## Crystals of space group Pmmm: calculated lattice parameter b and Drude plasma energy

Listed below are the calculated lattice parameter b and Drude plasma energy of 8 crystals of space group Pmmm. The calculations were done with PBE in VASP.

```
crystal	b (Å)	Drude plasma energy (eV)
NiPtW2	4.009	5.052
TiCoCu2	3.940	4.089
NiIrW2	3.904	5.409
MnFeNiPt	3.779	5.845
NiIr	3.726	5.209
Co2NiPt	3.643	5.963
FeNi3	3.542	5.758
Ni3Pd	3.539	6.074
```

In most cases, a higher Drude plasma energy goes together with a smaller lattice parameter b. NiPtW2 is an exception to this trend: its Drude plasma energy is higher than that of TiCoCu2 (5.052 eV against 4.089 eV), yet its lattice parameter b is larger (4.009 Å against 3.940 Å). Of all entries, Ni3Pd shows the highest Drude plasma energy, at 6.074 eV, while TiCoCu2 shows the lowest Drude plasma energy, at 4.089 eV.